Below you'll find the maximum zone-centre phonon frequency without LO shift, formation energy and mean nearest-neighbour distance of 11 crystals of three elements. Everything was calculated in Quantum ESPRESSO at the PBEsol level. The mean atomic mass follows directly from the chemical formula, so no calculation was needed for it.

```
crystal            mean atomic mass (u)  max. phonon at Γ, no LO shift (cm⁻¹)  formation energy (eV/atom)  mean nearest-neighbour distance (Å)
GaInAs2 (P3m1)                       84                                 245.0                      -0.214                                 2.52
Li2MgTl (Heusler)                    61                                 322.2                      -0.227                                 2.88
Ba2CaN2 (I4/mmm)                     69                                 405.2                      -0.371                                 2.45
B2PN (R3m)                           17                                 986.1                      -0.354                                 1.68
MgSn2S3 (Immm)                       60                                 245.7                      -0.754                                 2.70
SrFe2As2 (I4/mmm)                    70                                 327.2                      -0.566                                 2.47
LaNbO4 (P-4m2)                       49                                 634.6                      -2.900                                 2.15
BaCaF4 (R-3m)                        42                                 324.8                      -3.871                                 2.41
CaMo2As2 (I4/mmm)                    76                                 277.2                      -0.408                                 2.70
K2PdBr4 (P4/mmm)                     72                                 262.0                      -1.289                                 2.70
YGa2N3 (P3m1)                        45                                 698.8                      -0.756                                 1.99
```

- B2PN has the highest maximum zone-centre phonon frequency without LO shift here, 986.1 cm⁻¹. At the other end is GaInAs2, with 245.0 cm⁻¹.
- Maximum zone-centre phonon frequency without LO shift and mean nearest-neighbour distance mostly pull in opposite directions in this table.
- One exception is Li2MgTl against GaInAs2: Li2MgTl has the higher maximum zone-centre phonon frequency without LO shift (322.2 cm⁻¹ versus 245.0 cm⁻¹), but its mean nearest-neighbour distance is larger, 2.88 Å versus 2.52 Å.